# Computed defect formation energy, gap between filled and empty levels and maximum shift of a host atom of point defects in crystals that contain magnesium

For 17 point defects in crystals that contain magnesium, the table gives the defect formation energy, gap between filled and empty levels and maximum shift of a host atom. These values come from calculations with PBE, carried out in the unnamed plane-wave code.

```
crystal,crystal structure,defect,defect formation energy (eV),gap between filled and empty levels (eV),max. shift of a host atom (Å)
MgZn3O4,P3m1,"Zn-on-Mg antisite, cell of 32 atoms",2.4,1.082,0.02
Mg2ZnCd4HgTe8,Imm2,"Zn-on-Mg antisite (site 1 of 2), cell of 32 atoms",0.9,0.575,0.10
Mg2ZnCdO4,Cm,"Cd-on-Zn antisite (site 2 of 2), cell of 32 atoms",0.8,1.172,0.10
MgZnCdTe3,P3m1,"Cd interstitial, cell of 25 atoms",1.9,0.036,0.12
MgCdSeS,P3m1,"S-on-Se antisite, cell of 36 atoms",-0.2,1.405,0.12
MgS,P3m1,"S-on-Mg antisite (site 7 of 8), cell of 64 atoms",7.9,0.956,0.13
MgZn2S3,R3m,"Zn vacancy (site 1 of 4), cell of 35 atoms",4.4,0.000,0.13
Mg3AlGaO6,R3m,"O vacancy (site 3 of 6), cell of 43 atoms",5.7,1.314,0.13
Mg2ZrTiS6,R3,"Mg-on-Zr antisite, cell of 40 atoms",3.8,0.000,0.13
MgZnSi2N4,P2_1,"N vacancy (site 1 of 4), cell of 31 atoms",5.1,0.405,0.14
La4MgS6O,P6_3mc,"S vacancy (3-fold site), cell of 23 atoms",4.0,0.364,0.18
Mg3SbAs,Pmm2,"As vacancy, cell of 29 atoms",3.1,0.000,0.21
MgGeO3,C2/m,"Ge-on-Mg antisite, cell of 30 atoms",4.8,1.221,0.22
Mg2SiSnN4,I-4,"Sn-on-Si antisite, cell of 40 atoms",3.6,1.943,0.28
Mg4TeSe3,R3m,"Se vacancy (site 2 of 3), −3% biaxial strain in the (0001) plane, cell of 31 atoms",4.0,1.274,0.33
MgHgS2,P-4m2,"Mg interstitial, cell of 33 atoms",0.3,0.271,0.63
Mg2ZnHgO4,Amm2,"Zn vacancy, cell of 31 atoms",5.2,0.000,1.11
```

In this set, the maximum shift of a host atom does not follow the gap between filled and empty levels in any recognisable way. The defects are neutral, and their energies refer to atoms exchanged with the pure elements.